# Outward shift of the neighbours, maximum shift of a host atom and defect formation energy for titanium vacancies

Listed below are 17 titanium vacancies with their outward shift of the neighbours, maximum shift of a host atom and defect formation energy. All values were calculated with SevenNet-0, using SevenNet.

```
crystal,crystal structure,defect,mean outward shift of neighbours (Å),max. shift of a host atom (Å),defect formation energy (eV)
BaCaTi2O6,Amm2,"Ti vacancy, cell of 29 atoms",-0.132,1.52,11.601
ZrHfTi2Si8,Pm,"Ti vacancy (site 2 of 2), cell of 23 atoms",-0.056,0.21,2.949
Ti6Si2B,P-62m,"Ti vacancy (11-fold site), cell of 26 atoms",-0.044,0.26,2.657
TiNbCo4,F-43m,"Ti vacancy, cell of 23 atoms",-0.035,0.25,2.716
Ti6AlInC2,P4/mmm,"Ti vacancy (site 3 of 3), cell of 29 atoms",-0.017,0.12,2.973
TiNbH4,R-3m,"Ti vacancy, cell of 23 atoms",0.001,0.03,2.079
TiO2,P6_422,"Ti vacancy, cell of 26 atoms",0.020,1.11,4.429
Ti3CN2,Immm,"Ti vacancy (site 1 of 2), cell of 29 atoms",0.068,0.13,4.687
TiTa3Al2C2,P3m1,"Ti vacancy, cell of 31 atoms",0.070,0.07,4.240
Hf2TiC3,P-3m1,"Ti vacancy, cell of 23 atoms",0.071,0.08,7.790
HfTiN2,Cmmm,"Ti vacancy (site 1 of 2), cell of 23 atoms",0.087,0.11,3.029
TiMoN,P3m1,"Ti vacancy, cell of 26 atoms",0.089,0.09,4.096
TiSb2,I4/mcm,"Ti vacancy, cell of 23 atoms",0.093,0.15,1.682
SrTiO3,Amm2,"Ti vacancy, cell of 29 atoms",0.100,0.17,14.286
TiIrO4,Cmmm,"Ti vacancy, cell of 23 atoms",0.153,0.20,9.128
NaTiSi2O6,C2/c,"Ti vacancy, cell of 39 atoms",0.165,0.68,3.361
Ba2YTi3O8,P4/mmm,"Ti vacancy (5-fold site), cell of 27 atoms",0.179,0.22,1.021
```

The Ti vacancy in Ba2YTi3O8 has the largest outward shift of the neighbours in the table, at 0.179 Å, and the Ti vacancy in BaCaTi2O6 the smallest, at −0.132 Å. Knowing the maximum shift of a host atom of a crystal in this table says little about its outward shift of the neighbours.